Log entry: mean nearest-neighbour distance and density of crystals of three elements

The table below lists mean nearest-neighbour distance and density for 6 crystals of three elements, all calculated with r2SCAN in VASP 6.6.1.

```json
[
  {"crystal": "TiCoF6 (Fm-3m)", "mean nearest-neighbour distance (Å)": 1.89, "density (g/cm³)": 3.2},
  {"crystal": "ZrTiO4 (C2/m)", "mean nearest-neighbour distance (Å)": 1.95, "density (g/cm³)": 4.3},
  {"crystal": "CsGaO2 (Fd-3m)", "mean nearest-neighbour distance (Å)": 2.24, "density (g/cm³)": 5.2},
  {"crystal": "AlBSb2 (Cm)", "mean nearest-neighbour distance (Å)": 2.30, "density (g/cm³)": 5.8},
  {"crystal": "AgBiO2 (R-3m)", "mean nearest-neighbour distance (Å)": 2.14, "density (g/cm³)": 7.9},
  {"crystal": "Ni3PtGe4 (P4/mmm)", "mean nearest-neighbour distance (Å)": 2.57, "density (g/cm³)": 10.2}
]
```

In most cases the crystal with the higher density also has the larger mean nearest-neighbour distance. AgBiO2 and CsGaO2 don't fit this. The density of AgBiO2 is higher (7.9 g/cm³ vs. 5.2 g/cm³), but its mean nearest-neighbour distance of 2.14 Å is smaller than the 2.24 Å of CsGaO2. Ni3PtGe4 comes out with the highest density, 10.2 g/cm³. The lowest density belongs to TiCoF6, at 3.2 g/cm³.